The table lists elastic constant C33 and volume per atom for 16 crystals of space group R3m that contain palladium, all calculated at the PET-OMat-S level with UPET 0.3.1.

```
crystal     C33 (GPa)  volume per atom (Å³)
Fe2CoPd           267                  12.7
GaAg3Pd3Sb        163                  17.3
MnCo2Pd2          259                  13.4
LaCu4Pd           110                  16.3
PdSnSb2            74                  31.5
Y2Pd2SiTe         122                  22.9
Co2PdRuSi8        190                  14.2
In3Pd3Sn2          46                  22.4
AgAu4PdSn2        122                  19.1
Mn2NiPdSb2        170                  18.7
Zn2AuPdGe2        111                  18.7
Ni2PdPt           321                  13.4
ScTaPd2Si2        224                  18.0
Ti2AlPd2P         226                  17.2
CoNi2Pd           336                  12.1
Co2NiPd2          315                  12.8
```

The volume per atom mostly runs against the elastic constant C33 here, with some exceptions. Mn2NiPdSb2 and LaCu4Pd go against this: Mn2NiPdSb2 has the higher elastic constant C33 (170 GPa against 110 GPa), yet its volume per atom is larger, 18.7 Å³ against 16.3 Å³. At 336 GPa, the elastic constant C33 of CoNi2Pd is the highest in the set, while In3Pd3Sn2 sits at the bottom with 46 GPa.

Calculations of this kind do not show whether all of these crystals can be made. Some exist only on paper.